This section reports the minimum direct gap, minimum optical phonon frequency and effective hole mass of 10 crystals of two elements. The values were calculated with the unnamed code, using PBEsol.

| crystal | minimum direct gap (eV) | min. optical phonon at Γ (cm⁻¹) | hole mass (mₑ) |
|---|---|---|---|
| ZnS (R3m) | 2.113 | 48.2 | 0.430 |
| Cu2S (P4_32_12) | 0.951 | 53.1 | 0.959 |
| Sc2Se3 (C2/m) | 0.768 | 58.6 | 0.611 |
| SnC (R3m) | 0.841 | 65.0 | 0.218 |
| Cu2O (Pn-3m) | 0.560 | 67.8 | 0.326 |
| ZrS2 (Pca2_1) | 1.110 | 86.1 | 0.364 |
| HfO2 (P4_2/mnm) | 3.893 | 92.1 | 2.066 |
| GaN (wurtzite) | 1.875 | 136.4 | 0.445 |
| SiO2 (rutile) | 5.354 | 215.9 | 1.227 |
| CaF2 (fluorite) | 7.509 | 249.0 | 1.992 |

Of the crystals listed, HfO2 has the largest effective hole mass, 2.066 mₑ, and SnC has the smallest effective hole mass, 0.218 mₑ. In general, the effective hole mass is larger where the minimum direct gap is larger. This does not hold for ZnS compared with Cu2S. With a larger minimum direct gap, 2.113 eV versus 0.951 eV, ZnS nonetheless has a smaller effective hole mass, 0.430 mₑ versus 0.959 mₑ.